Net spin moments per atom for a set of crystals of three elements

Here we list net spin moments per atom for 9 crystals of three elements. The calculations used AM05 and were run in VASP. Before these calculations, all structures had been relaxed with PBEsol. The mean atomic mass is given by the formula of each crystal. It is not a result of the calculations.

```
crystal   structure  mean atomic mass (u)  net moment per atom (μB)
MgCoO2       Pmn2_1                 28.81                       0.8
NbVO4          Cmmm                 34.64                       0.3
NbVO4            Cm                 34.64                       0.3
ZnCoO2        P-4m2                 39.08                       0.0
NbCrN2        Fd-3m                 43.23                       0.5
V2Zn5Al        C222                 56.97                       0.5
Hf3VO8         C2/m                 59.53                       0.1
K3MoBr6       Fm-3m                 69.27                       0.3
ZrCo2Pt2     I4/mmm                119.85                       0.6
```

In this table, the net spin moment per atom says little about the mean atomic mass. The largest net spin moment per atom belongs to MgCoO2 (0.8 μB). The smallest net spin moment per atom belongs to ZnCoO2 (0.0 μB).